### Table of volume per atom, Young's modulus, Debye temperature and longitudinal speed of sound for crystals of space group P4/mmm

The following 9 crystals of space group P4/mmm were calculated with PBEsol. The program was VASP 6.6.1. The table shows their volume per atom, Young's modulus, Debye temperature and longitudinal speed of sound.

```
crystal     volume per atom (Å³)  Young's modulus (GPa)  elastic Debye temperature (K)  longitudinal speed of sound (km/s)
ScZrN2                    11.474                    431                         800.00                               9.022
Sr2TiNbO6                 12.435                    267                         622.33                               7.687
AlRu2Mo                   13.881                    277                         455.38                               6.462
BaCaHf2O6                 13.872                    242                         489.57                               6.318
GaPt5P                    14.873                    209                         288.53                               4.510
Ba2SO                     26.951                     77                         272.88                               4.375
Ba2TeSe                   38.659                     50                         192.51                               3.469
Li4PbSe2I2                26.960                     29                         176.19                               3.031
Cs2CdPbBr6                36.879                     26                         143.87                               2.788
```

Of all entries, Ba2TeSe has the largest volume per atom (38.659 Å³). At the other end stands ScZrN2, with 11.474 Å³. The Debye temperature and the volume per atom tend to move in opposite directions. Where the Debye temperature is higher, the volume per atom is mostly smaller. Not every pair follows this. Ba2TeSe has a Debye temperature of 192.51 K, and Li4PbSe2I2 one of 176.19 K. The volume per atom of Ba2TeSe is larger, however, at 38.659 Å³ compared with 26.960 Å³.